# Crystals of space group C2/m, calculated formation energy, density, longitudinal speed of sound and transverse speed of sound

Calculated with MACE-MPA-0 in MACE 0.3.16: formation energy, density, longitudinal speed of sound and transverse speed of sound for 14 crystals of space group C2/m.

```
crystal     formation energy (eV/atom)  density (g/cm³)  longitudinal speed of sound (km/s)  transverse speed of sound (km/s)
WGeSn                            0.266            12.06                                4.76                             2.594
Ni3Cu2Sn2                        0.083             7.90                                3.71                             1.502
HfNbAl4C6                        0.065             5.76                                6.83                             3.555
AgAu3Pd4                        -0.061            14.04                                3.73                             1.736
Ti2Mo5                          -0.117             8.60                                6.35                             3.040
SrScFe4Ge4                      -0.293             6.53                                4.43                             2.453
Sn4TeSeS2                       -0.374             5.60                                3.59                             1.830
Ta2Cr2CN3                       -0.572            11.41                                5.52                             3.167
Ta4VC5                          -0.605            12.82                                6.92                             3.972
Hf2Ti3NbC6                      -0.858             8.21                                7.92                             4.809
Y3Sc2AlN6                       -1.560             5.06                                8.12                             4.739
Ca2PtRhO6                       -1.788             6.75                                5.82                             3.088
Ba2LaTaO6                       -3.254             6.90                                5.17                             2.562
Hf3NbO8                         -3.417             8.27                                6.23                             3.193
```

Crystals with a higher transverse speed of sound mostly have a higher longitudinal speed of sound, with some exceptions. Ta2Cr2CN3 and Ti2Mo5 go against this: Ta2Cr2CN3 has the higher transverse speed of sound (3.167 km/s against 3.040 km/s) but the lower longitudinal speed of sound (5.52 km/s against 6.35 km/s).

Hf2Ti3NbC6 has the highest transverse speed of sound at 4.809 km/s. Ni3Cu2Sn2 has the lowest transverse speed of sound at 1.502 km/s. Transverse speed of sound averages 1.975 km/s over the 3 crystals that contain tin and 3.301 km/s over the remaining ones.